Using PBEsol in VASP, we calculated the density and band gap of 8 crystals that contain oxygen, and the results are listed below.

| crystal | structure | density (g/cm³) | band gap (eV) |
|---|---|---|---|
| Ba3Nb2O8 | R-3m | 5.39 | 4.470 |
| Cr3Fe2O8 | R3m | 4.87 | 0.000 |
| ZnAl2O4 | I4/mmm | 4.17 | 0.000 |
| Ba3TaRhO7 | I4mm | 7.58 | 0.000 |
| Ca3MgO4 | Cmmm | 3.43 | 3.808 |
| GaHgSn2O6 | R3 | 8.08 | 0.000 |
| Hf3PbO8 | Immm | 9.43 | 1.337 |
| Sr3Nb2SnO9 | P4/mmm | 5.99 | 0.000 |

Knowing the band gap of a crystal in this set tells you little about its density. At the top end of the density range sits Hf3PbO8 with 9.43 g/cm³, and at the bottom end sits Ca3MgO4 with 3.43 g/cm³.